## Calculated density of states near the Fermi level and change in volume per atom of point defects in crystals that contain nickel

Listed below are 13 point defects in crystals that contain nickel with their density of states near the Fermi level and change in volume per atom. The values were calculated in VASP 6.6.1 at the r2SCAN level.

| crystal | crystal structure | defect | DOS within 0.4 eV of the Fermi level (states/eV per atom) | change in volume (%) |
|---|---|---|---|---|
| NiS2 | Pa-3 | 25% Sn | 0.711 | 12.79 |
| Al4Ni3 | R-3m | 16.7% Au | 0.477 | 4.94 |
| NiPtSi2 | P4mm | 12.5% Pb | 0.374 | 4.24 |
| NiSi | P2_13 | 25% Cu | 0.403 | 3.89 |
| NiCu3Ag2Sn2 | Amm2 | 25% Bi | 0.363 | 2.88 |
| LaNiBN | P4/nmm | 25% F | 0.441 | 2.49 |
| CoNiSi4 | Pmmn | Cu-doped, cell of 24 atoms | 0.173 | 1.45 |
| YNi2Si2 | I4/mmm | 25% Cu | 0.470 | 1.22 |
| CoNiPt2Si2 | R3m | 12.5% Zn | 0.555 | 0.45 |
| Ta2Ni | I4/mcm | Fe-doped, cell of 24 atoms | 0.862 | -0.08 |
| AlNi | CsCl type | 12.5% Zn | 0.465 | -0.10 |
| NiSi2 | fluorite | Al-doped, cell of 24 atoms | 0.218 | -0.14 |
| Ni4Si3Ge | R3 | 25% Fe | 0.354 | -2.40 |

- The density of states near the Fermi level ranged from 0.173 states/eV per atom for Cu-doped CoNiSi4 to 0.862 states/eV per atom for Fe-doped Ta2Ni.
- Within this table, no clear connection was found between the change in volume per atom of a crystal and its density of states near the Fermi level.
- Splitting the table into the 7 crystals that contain silicon and the rest gave mean densities of states near the Fermi level of 0.364 states/eV per atom and 0.553 states/eV per atom.